# Calculated maximum atomic spin moment and formation energy of crystals that contain bismuth

The 13 crystals that contain bismuth in the table are listed with their maximum atomic spin moment and formation energy. These were obtained from calculations with PBE+U in VASP. The mean atomic mass comes from the formula alone, not from the calculations.

| crystal | max. spin moment of an atom (μB) | formation energy (eV/atom) | mean atomic mass (u) |
|---|---|---|---|
| Ba5Cr2BiO10 (I4/mmm) | 2.6 | −2.577 | 64.42 |
| MnAl2BiO6 (R3) | 4.2 | −2.499 | 41.39 |
| SrCr2BiO6 (R3) | 2.8 | −2.292 | 49.66 |
| KV2BiO7 (Pmc2_1) | 0.0 | −2.204 | 42.00 |
| CaMn4BiO7 (C2) | 4.5 | −2.016 | 44.68 |
| VSnBiO5 (P-1) | 0.0 | −2.007 | 57.33 |
| VBi2O5 (Cmc2_1) | 0.9 | −1.958 | 68.61 |
| Li4Mn3BiO8 (R-3m) | 4.4 | −1.946 | 33.10 |
| Mn5Ni2BiO12 (Cm) | 4.0 | −1.746 | 39.65 |
| Fe5BiO8 (R-3m) | 4.2 | −1.557 | 44.01 |
| VPb7Bi2O12 (C2) | 1.0 | −1.535 | 95.97 |
| GaNi2BiO6 (R3) | 1.8 | −1.515 | 49.21 |
| Eu3Au14Bi (P3m1) | 6.7 | −0.430 | 190.14 |

In this table, the mean atomic mass and the formation energy show no clear relation.